**Elastic constant C12 and maximum zone-centre phonon frequency without LO shift of crystals that contain zirconium**

The values in this table are elastic constant C12 and maximum zone-centre phonon frequency without LO shift for 8 crystals that contain zirconium, calculated in the unnamed plane-wave code at the rVV10 level.

```
crystal             C12 (GPa)  max. phonon at Γ, no LO shift (cm⁻¹)
ZrN (rock salt)        193.63                                 465.5
ZrWTe2S2 (P-6m2)        70.45                                 382.9
ZrNb3S8 (P-3m1)         31.88                                 362.4
ZrTiSe2S2 (P3m1)        26.02                                 320.9
ZrCu2Cl6 (R-3)          21.33                                 307.5
Zr4Te3Se3S2 (P3m1)      44.64                                 294.1
Zr4Te7Se (P3m1)         30.33                                 214.1
ZrTe2 (CdI2 type)       16.16                                 203.6
```

Looking at the elastic constant C12, the range runs from 16.16 GPa for ZrTe2 up to 193.63 GPa for ZrN. If you compare maximum zone-centre phonon frequencies without LO shift and elastic constants C12, the crystals with the higher maximum zone-centre phonon frequencies without LO shift mostly also have the higher elastic constants C12. ZrTiSe2S2 and Zr4Te3Se3S2 are a case where the trend breaks. Although ZrTiSe2S2 has the higher maximum zone-centre phonon frequency without LO shift, at 320.9 cm⁻¹ versus 294.1 cm⁻¹, its elastic constant C12 is lower, at 26.02 GPa versus 44.64 GPa.